# Calculated maximum zone-centre phonon frequency without LO shift, bulk modulus, shear modulus and Debye temperature for crystals of four elements

This table covers maximum zone-centre phonon frequency without LO shift, bulk modulus, shear modulus and Debye temperature for 13 crystals of four elements. The numbers come from calculations. They were run in UPET 0.3.1 with PET-OMat-S.

```
crystal      structure  max. phonon at Γ, no LO shift (cm⁻¹)  bulk modulus (GPa)  shear modulus (GPa)  elastic Debye temperature (K)
LuHfNbAl          Pmm2                                   250                  91                 22.6                         189.57
Y2MgP2Br2          R3m                                   373                  34                 12.5                         206.45
ZrCu2PbSe4          Pm                                   206                  60                 24.6                         225.03
Zn5HgSe2S4        P3m1                                   319                  60                 27.5                         275.81
Ba3Sr3Zn2N6        P-6                                   444                  49                 27.7                         282.49
Mn2FeNi4Pt        Pmm2                                   280                 132                 74.9                         389.95
FeNiPtMo          P4mm                                   244                 220                100.4                         396.56
MnNi5PtRu         Immm                                   257                 185                 84.3                         400.58
Ti2NbMoSi4        Pmm2                                   419                 143                 52.0                         418.53
Al3NiCuIr         P4mm                                   376                 160                 76.4                         425.85
Ta2VMoP4            Pm                                   418                 165                 95.6                         444.19
Zr2NbWC4          C2/m                                   660                 264                173.9                         639.88
VSi5SnC5            Cm                                   888                 165                110.3                         733.27
```

The shear modulus and the Debye temperature tend to rise together. A higher shear modulus usually comes with a higher Debye temperature. Some crystals may not follow. An exception is FeNiPtMo compared with Al3NiCuIr. Its shear modulus is higher: 100.4 GPa versus 76.4 GPa. Its Debye temperature is lower: 396.56 K versus 425.85 K. Among these crystals, VSi5SnC5 has the highest Debye temperature. LuHfNbAl has the lowest one.